For 16 films with (010) faces, the mean nearest-neighbour distance and surface energy were calculated at the SevenNet-l3i5 level using SevenNet 0.13.0. The results are collected in the following table.

```
crystal          crystal structure    film  mean nearest-neighbour distance (Å)  surface energy (J/m²)
CaF2(010)                     Pnma   3.6 Å                                2.254                   0.26
AlRu3(010)                    Immm   6.5 Å                                2.557                   2.45
AlGa2As2P(010)                  Cm   7.9 Å                                2.386                   0.66
YTaO4(010)                    P2/c  16.6 Å                                1.980                   0.59
YCN(010)                      C2/m   7.4 Å                                1.661                   1.00
CoNiGe2(010)                Pmn2_1  15.9 Å                                2.360                   1.54
FeAsSe(010)                 P2_1/c  14.5 Å                                2.328                   0.87
Ga3InAs2P2(010)                 Cm   8.0 Å                                2.406                   0.59
MgBe3O4(010)                    Cm   5.7 Å                                1.616                   0.78
ZrHfO4(010)                   Pmmn   3.6 Å                                2.009                   0.81
PtSi(010)                     Pnma   5.4 Å                                2.418                   1.35
NiSb2(010)                    Pnnm   9.6 Å                                2.537                   0.63
TaVO5(010)                  P2_1/m   5.6 Å                                1.786                   0.51
NiPdTe4(010)                  C2/m   4.0 Å                                2.511                   0.26
Al5GaSb6(010)                   Cm   6.6 Å                                2.661                   0.46
Ta3CN2(010)                     Cm   8.9 Å                                2.141                   2.54
```

Knowing the surface energy of a crystal in this table says little about its mean nearest-neighbour distance.